This table holds calculated values for 15 crystals of space group R3m that contain selenium. It gives their formation energy and lattice parameter a. SevenNet-0+D3(BJ) in SevenNet was used.

\begin{tabular}{lrr}
\hline
crystal & formation energy (eV/atom) & a (Å) \\
\hline
WTeSe & -0.38 & 3.39 \\
ScSb3Te4Se2 & -0.51 & 4.09 \\
InSbTeSe2 & -0.35 & 4.09 \\
Zn7Se3S4 & -0.78 & 3.89 \\
BiSb3Te3Se3 & -0.26 & 4.17 \\
Sc2Sb2Te5Se & -0.75 & 4.07 \\
ZnAlAsSe & -0.55 & 4.00 \\
MoSeS & -0.88 & 3.23 \\
AlHgAsSe & -0.32 & 4.11 \\
AlCdAsSe & -0.50 & 4.07 \\
Ga2TeSe & -0.42 & 3.92 \\
Bi2Sb2Te5Se & -0.23 & 4.27 \\
GaSe & -0.58 & 3.77 \\
InSb3Te4Se2 & -0.25 & 4.17 \\
Sb2TeSe2 & -0.27 & 4.10 \\
\hline
\end{tabular}

The lattice parameter a and the formation energy tend to rise together. A larger lattice parameter a mostly goes with a higher formation energy. Compare Sc2Sb2Te5Se and WTeSe. Sc2Sb2Te5Se has a larger lattice parameter a, 4.07 Å against 3.39 Å. Yet its formation energy is lower, -0.75 eV/atom against -0.38 eV/atom.